Table of lattice parameter a and band gap: crystals of space group P-4m2 that contain selenium

Using VASP 6.6.1 and r2SCAN+rVV10, the lattice parameter a and band gap were calculated for 8 crystals of space group P-4m2 that contain selenium. The results are tabulated below. The mean atomic mass column follows from the formula of each crystal and is included for reference.

```
crystal   a (Å)  band gap (eV)  mean atomic mass (u)
FeCoSe2   3.634           0.00                    68
Hg2SeS    4.266           0.00                   128
ZnFeSe2   4.015           0.00                    70
HgPbSe2   4.532           0.33                   141
Zr3HfSe8  4.611           0.68                    90
Cd2SeS    4.236           1.19                    84
Zn2SeS    3.894           2.16                    60
Mg2SeS    4.089           3.44                    40
```

- In general, the mean atomic mass rises with the lattice parameter a, though not in every case.
- Mg2SeS and FeCoSe2 run counter to this tendency. Mg2SeS has the larger lattice parameter a of the two, 4.089 Å against 3.634 Å, but a lower mean atomic mass, 40 u against 68 u.
- Replacing one element by the next one down its group raises the lattice parameter a at each step: Zn2SeS 3.894 Å, Cd2SeS 4.236 Å, Hg2SeS 4.266 Å.